Here are the minimum direct gap and ionisation energy of 9 sheets that contain tellurium, as obtained from r2SCAN+D3(BJ)-ATM calculations with the unnamed code.

```
crystal                     form  minimum direct gap (eV)  ionisation energy (eV)
HfTeSe              single layer                    1.002                    4.97
HfTeS               single layer                    0.858                    4.82
Y2Te2Se   turned 180°, Te over Y                    1.878                    6.16
ScSbTe3                 3 layers                    0.926                    5.37
GeBiTe3                 2 layers                    1.188                    5.24
CdMoTeO6            single layer                    3.715                    8.30
MoTeSe                  3 layers                    1.275                    5.05
GeSbTe3                 2 layers                    0.957                    4.89
GaTeCl                  2 layers                    2.771                    6.82
```

The extremes of the ionisation energy are CdMoTeO6 at 8.30 eV and HfTeS at 4.82 eV. There is a tendency for the minimum direct gap to be larger where the ionisation energy is higher. ScSbTe3 has a higher ionisation energy than HfTeSe (5.37 eV vs. 4.97 eV), yet the minimum direct gap of ScSbTe3 is smaller: 0.926 eV vs. 1.002 eV.